# Crystals of space group Imm2 that contain arsenic: minimum optical phonon frequency and Young's modulus

Tblite 0.8.0 calculations with GFN1-xTB provided the minimum optical phonon frequency and Young's modulus of the 11 crystals of space group Imm2 that contain arsenic in the table.

| crystal | min. optical phonon at Γ (cm⁻¹) | Young's modulus (GPa) |
|---|---|---|
| AlIn4AsP4 | 26.15 | 62.47 |
| Ga3In2As5 | 19.60 | 63.64 |
| Ga4InAs5 | 35.47 | 70.56 |
| Ga5SbAs4 | 35.00 | 71.72 |
| AlGa2As3 | 60.41 | 73.38 |
| Al2GaAs3 | 61.34 | 74.61 |
| Al3As2P | 67.63 | 82.44 |
| AlGa2As2P | 63.98 | 82.96 |
| Ga3In2AsP4 | 49.22 | 84.84 |
| Al5AsP4 | 74.92 | 92.87 |
| B5As3N2 | 150.51 | 362.70 |

Of the crystals listed, B5As3N2 has the highest Young's modulus (362.70 GPa) and AlIn4AsP4 the lowest (62.47 GPa). The minimum optical phonon frequency and the Young's modulus tend to increase together across the table. Al2GaAs3 departs from this tendency: its minimum optical phonon frequency is higher than that of Ga3In2AsP4 (61.34 cm⁻¹ against 49.22 cm⁻¹), yet its Young's modulus is lower (74.61 GPa against 84.84 GPa). The 7 crystals that contain gallium have a mean Young's modulus of 74.53 GPa, the others a mean of 150.12 GPa.

It cannot be inferred from these calculations that all of the crystals are obtainable in practice, and some have so far been proposed only theoretically.